### Band gap, Young's modulus, transverse speed of sound and elastic constant C33 of crystals of space group P312 that contain oxygen

Listed below are 6 crystals of space group P312 that contain oxygen with their band gap, Young's modulus, transverse speed of sound and elastic constant C33, each worked out in GPAW 26.7.0 with PBE.

| crystal | band gap (eV) | Young's modulus (GPa) | transverse speed of sound (km/s) | C33 (GPa) |
|---|---|---|---|---|
| BaMoGeO6 | 1.6 | 91.9 | 2.64 | 105.27 |
| CaMoGeO6 | 1.9 | 114.8 | 3.15 | 113.19 |
| MoGePbO6 | 0.7 | 96.0 | 2.39 | 99.98 |
| SrMoGeO6 | 1.9 | 102.7 | 2.87 | 106.86 |
| LaTiBiO6 | 1.8 | 119.9 | 2.70 | 140.43 |
| CdMoSnO6 | 1.8 | 86.9 | 2.34 | 105.83 |

On the whole, crystals with a higher Young's modulus also have a higher elastic constant C33, though not every pair follows this. Not all crystals follow this pattern. The Young's modulus is higher for MoGePbO6 (96.0 GPa) than for CdMoSnO6 (86.9 GPa), whereas the elastic constant C33 of MoGePbO6 (99.98 GPa) is lower than that of CdMoSnO6 (105.83 GPa). With only one element changing down its group, the elastic constant C33 drops steadily: CaMoGeO6 113.19 GPa, SrMoGeO6 106.86 GPa, BaMoGeO6 105.27 GPa.